# Crystals of space group P3_221 and their calculated minimum direct gaps

The minimum direct gaps of 10 crystals of space group P3_221 were calculated with HSE06, using VASP, and are collected in the table. Geometries were taken from a prior relaxation with r2SCAN. The mean atomic mass is not a result of the calculations but follows directly from the chemical formula.

\begin{tabular}{lrr}
\hline
crystal & minimum direct gap (eV) & mean atomic mass (u) \\
\hline
Se & 2.0 & 78.97 \\
SiSe2 & 2.7 & 62.01 \\
HgTe & 1.4 & 164.09 \\
HgSe & 1.8 & 139.78 \\
HgS & 2.5 & 116.33 \\
TiO2 & 5.1 & 26.62 \\
S & 3.5 & 32.06 \\
SiO2 & 8.1 & 20.03 \\
SiS2 & 3.7 & 30.74 \\
SnO2 & 3.4 & 50.24 \\
\hline
\end{tabular}

Across the table, mean atomic mass and minimum direct gap tend to run in opposite directions: crystals with a higher mean atomic mass mostly have a smaller minimum direct gap. HgS and Se run counter to this trend. The mean atomic mass is 116.33 u for HgS and 78.97 u for Se, whereas the minimum direct gap is 2.5 eV and 2.0 eV, so that the minimum direct gap of HgS is larger despite its higher mean atomic mass. For the 3 crystals that contain oxygen, the minimum direct gap averages 5.5 eV. The other crystals average 2.5 eV.